## Band gap, volume per atom and formation energy of crystals of three elements

Below are calculated values of band gap, volume per atom and formation energy for 10 crystals of three elements. The calculations used r2SCAN+D4 in the unnamed code.

| crystal | band gap (eV) | volume per atom (Å³) | formation energy (eV/atom) |
|---|---|---|---|
| Al2In3Sb5 (I-4m2) | 0.766 | 32.44 | -0.215 |
| Bi4SeS5 (Pm) | 0.962 | 26.88 | -0.479 |
| BaNa2Si4 (Ima2) | 1.270 | 25.96 | -0.223 |
| ZnCd3Se4 (I-42m) | 1.265 | 24.31 | -0.585 |
| Zn5CdSe6 (P3m1) | 1.498 | 23.43 | -0.806 |
| GaAuS2 (I-42d) | 0.408 | 20.89 | -0.498 |
| GaAlP2 (P3m1) | 1.852 | 20.21 | -0.620 |
| Zn5SeS4 (R3m) | 2.195 | 19.95 | -0.993 |
| TeH8C13 (P2/c) | 2.284 | 11.50 | 0.041 |
| H8SeC13 (P2/c) | 2.502 | 10.75 | 0.010 |

The volume per atom is largest for Al2In3Sb5, with 32.44 Å³. It is smallest for H8SeC13, with 10.75 Å³. A larger band gap usually goes with a smaller volume per atom here. This is a tendency, not a strict rule. BaNa2Si4 has a larger band gap than GaAuS2, at 1.270 eV against 0.408 eV. Yet its volume per atom is larger, at 25.96 Å³ against 20.89 Å³.